### Distance to the site's neighbours and change in volume per atom in a set of point defects in crystals that contain tin

This table covers 15 point defects in crystals that contain tin. For each crystal it gives the distance to the site's neighbours and change in volume per atom. The values come from calculations with PBE+D3(BJ), run in GPAW.

| crystal | crystal structure | defect | mean distance to neighbours (Å) | change in volume (%) |
|---|---|---|---|---|
| PtSnS4 | P2/m | In-doped, cell of 24 atoms | 2.61 | -2.9 |
| ZrTiSn2S8 | P3m1 | 12.5% P | 2.49 | -1.1 |
| HfSnSeS3 | P3m1 | As-doped, cell of 24 atoms | 2.66 | -1.1 |
| TiSnTeS3 | P3m1 | 8.33% P, −0.5% biaxial strain in the (0001) plane | 2.55 | -1.0 |
| SnSe2 | P6_3mc | Bi-doped, −3% biaxial strain in the (0001) plane, cell of 24 atoms | 2.81 | 0.0 |
| Zr2Sn2SeS7 | P3m1 | 25% Sb | 2.62 | 0.4 |
| W2SnS6 | P3m1 | Se-doped, cell of 36 atoms | 2.56 | 0.5 |
| GeSnSe3S | P3m1 | Bi-doped, −1.6% biaxial strain in the (0001) plane, cell of 24 atoms | 2.73 | 0.7 |
| TiSn3SeS7 | P3m1 | Bi-doped, cell of 36 atoms | 2.71 | 0.8 |
| PtSn3S8 | C2/m | Sb-doped, cell of 24 atoms | 2.93 | 1.2 |
| SnS2 | P6_3mc | 25% As | 2.80 | 1.6 |
| Sn4Se3S5 | P3m1 | 25% Bi | 2.83 | 2.0 |
| ZrHf2SnS8 | P2/m | Bi-doped, cell of 24 atoms | 2.69 | 2.1 |
| ZrSn3Se8 | P-3m1 | I-doped, cell of 36 atoms | 3.04 | 2.8 |
| Ti2Sn2Te3S5 | Pm | 20% Cl | 2.76 | 3.8 |

The table shows a tendency. The distance to the site's neighbours mostly grows with the change in volume per atom. Bi-doped ZrHf2SnS8 and Bi-doped SnSe2 go against this tendency. The change in volume per atom of Bi-doped ZrHf2SnS8 is larger, at 2.1 % against 0.0 %. Yet its distance to the site's neighbours is smaller, at 2.69 Å against 2.81 Å. Ti2Sn2Te3S5 with 20% Cl has the largest change in volume per atom in the table, at 3.8 %. In-doped PtSnS4 has the smallest, at -2.9 %.